Calculations with PBE+D3(BJ) in CP2K 2026.2 were carried out for 11 point defects in crystals that contain selenium, and the resulting distance to the site's neighbours and change in volume per atom are collected in the table.

```
crystal	crystal structure	defect	mean distance to neighbours (Å)	change in volume (%)
Zn4Se3S	Cm	8.33% As	2.41	0.0
CuSe2	Pa-3	6.25% S	2.42	-1.0
Cd3Se2S	P-3m1	Al-doped, cell of 24 atoms	2.66	-1.4
Cd4TeSe2S	P3m1	Hg-doped, cell of 32 atoms	2.66	0.2
In2CdSe4	Aem2	12.5% Sn	2.72	1.1
SnSeS	P6_3mc	Sb-doped, +1.6% biaxial strain in the (0001) plane, cell of 24 atoms	2.73	-0.9
Sn3SeS5	P3m1	Br-doped, cell of 36 atoms	2.89	1.4
BiSbSe3	Pnma	25% Sn	3.01	-0.7
Bi4SeS	P-3m1	Cl-doped, cell of 36 atoms	3.02	1.7
Sb4Te5Se	R-3m	Pb-doped, cell of 30 atoms	3.11	0.3
Sb2Te2Se	R-3m	25% I	3.22	2.9
```

The largest change in volume per atom in the table is found for Sb2Te2Se with 25% I (2.9 %), and the smallest change in volume per atom for Al-doped Cd3Se2S (-1.4 %). On the whole, change in volume per atom increases along with distance to the site's neighbours: where the distance to the site's neighbours is larger, the change in volume per atom is usually larger too.

A counterexample is given by BiSbSe3 with 25% Sn and In2CdSe4 with 12.5% Sn. Although BiSbSe3 with 25% Sn has the larger distance to the site's neighbours (3.01 Å against 2.72 Å), a smaller change in volume per atom is obtained for it (-0.7 % against 1.1 %). BiSbSe3 with 25% Sn and Cl-doped Bi4SeS have almost the same distance to the site's neighbours (3.01 Å and 3.02 Å), but clearly differ in change in volume per atom (-0.7 % and 1.7 %).